Crystals that contain cadmium compared by elastic constant C11, formation energy and elastic constant C44

The table below lists the elastic constant C11, formation energy and elastic constant C44 of 6 crystals that contain cadmium, all calculated with PBE in VASP 6.6.1.

```
crystal	structure	C11 (GPa)	formation energy (eV/atom)	C44 (GPa)
Cd4HgS5	R3m	82	-0.531	14.62
CdS	wurtzite	79	-0.636	14.89
Mg3Zn2CdTe6	P3m1	59	-0.652	12.25
Mg2ZnCdO4	P4/mmm	223	-1.828	84.85
Al6Cd4SO12	I-43m	134	-2.342	38.96
ZnAl4CdO8	F-43m	245	-2.518	109.88
```

The elastic constant C44 and the formation energy tend to move in opposite directions here. Where the elastic constant C44 is higher, the formation energy is usually lower. Cd4HgS5 doesn't fit that tendency. Its elastic constant C44 is higher than that of Mg3Zn2CdTe6 (14.62 GPa against 12.25 GPa), yet its formation energy is higher (−0.531 eV/atom against −0.652 eV/atom). The mean formation energy is −2.229 eV/atom among the 3 crystals that contain oxygen and −0.606 eV/atom among the remaining ones.